Calculated mean nearest-neighbour distance and surface energy of films with (010) faces that contain bismuth

The following table contains the mean nearest-neighbour distance and surface energy of 8 films with (010) faces that contain bismuth. None of the values are measured. They were obtained from calculations with PET-OMat-S in UPET.

\begin{tabular}{lrrrr}
\hline
crystal & crystal structure & film & mean nearest-neighbour distance (Å) & surface energy (J/m²) \\
\hline
BiSb3Te3Se3(010) & Cm & 8.3 Å & 2.71 & 0.20 \\
Bi2Sb2Te3Se3(010) & Cm & 6.3 Å & 2.76 & 0.25 \\
PdBiSb(010) & P-1 & 10.9 Å & 2.77 & 0.28 \\
AgBiS(010) & Pnma & 8.8 Å & 2.49 & 0.30 \\
Al3Ga3Bi2SbAs3(010) & Cm & 6.4 Å & 2.55 & 0.43 \\
BiSb(010) & P2\_1/m & 6.7 Å & 2.90 & 0.52 \\
TaNbBi2(010) & Imm2 & 5.8 Å & 2.89 & 0.73 \\
In2Ni3Bi2(010) & C2/m & 10.4 Å & 2.62 & 0.82 \\
\hline
\end{tabular}

Of all the entries, BiSb3Te3Se3(010) shows the lowest surface energy and In2Ni3Bi2(010) the highest, with values of 0.20 J/m² and 0.82 J/m² respectively. No clear connection between the mean nearest-neighbour distance and the surface energy can be seen among these crystals.